### Maximum atomic spin moment and maximum gap near the Fermi level in point defects in crystals that contain fluorine

The table below lists 6 point defects in crystals that contain fluorine. For each crystal it gives the maximum atomic spin moment and maximum gap near the Fermi level. All values were calculated with LDA in GPAW 26.7.0. Before these calculations, the structures were relaxed. The method used for that step was PBEsol.

```
crystal	crystal structure	defect	max. spin moment of an atom (μB)	max. gap near the Fermi level (eV)
LiF	I4/mmm	25% O, −1.6% biaxial strain in the (001) plane	0.49	7.5
KLuF4	R-3m	K-on-Lu antisite, cell of 24 atoms	0.22	6.9
InF3	R-3c	Mg-doped, −1.5% biaxial strain in the (0001) plane, cell of 32 atoms	0.11	4.0
CaHF	half-Heusler	La-doped, cell of 24 atoms	0.12	3.6
MgF2	P4_2/mnm	Se-doped, −1% biaxial strain in the (001) plane, cell of 24 atoms	0.36	3.1
NaF	rock salt	H interstitial, cell of 33 atoms	0.23	2.8
```

Which crystal has the largest maximum gap near the Fermi level? The answer is LiF with 25% O, with 7.5 eV. The smallest maximum gap near the Fermi level is found for the H interstitial in NaF, with 2.8 eV. Does the maximum gap near the Fermi level depend on the maximum atomic spin moment here? The table gives no clear sign of it.